This table reports calculated minimum direct gap and density for 8 crystals of space group P4mm. The calculations used LDA in Quantum ESPRESSO. The mean atomic mass requires no calculation, since it is fixed by the chemical formula.

| crystal | mean atomic mass (u) | minimum direct gap (eV) | density (g/cm³) |
|---|---|---|---|
| CsLaO2 | 76 | 1.29 | 6.164 |
| BaCaCl2F2 | 48 | 4.72 | 4.212 |
| CaSnO2 | 48 | 1.80 | 4.798 |
| ZrTiSn2O6 | 47 | 1.62 | 6.070 |
| Sr2ZrTiO6 | 41 | 2.29 | 5.368 |
| SrTiO3 | 37 | 2.22 | 5.333 |
| KNbO3 | 36 | 2.41 | 4.825 |
| CaTiO3 | 27 | 2.85 | 4.026 |

With 4.72 eV, BaCaCl2F2 shows the largest minimum direct gap of the crystals listed, whereas CsLaO2 shows the smallest minimum direct gap, 1.29 eV. A higher density generally goes with a smaller minimum direct gap in this set. The tendency does not hold for Sr2ZrTiO6 relative to CaSnO2: with 5.368 g/cm³ against 4.798 g/cm³, Sr2ZrTiO6 has the higher density, but its minimum direct gap of 2.29 eV is larger than that of CaSnO2, 1.80 eV.

Not all of these crystals are necessarily accessible. Calculations of this kind do not decide the question, and some crystals exist only on paper.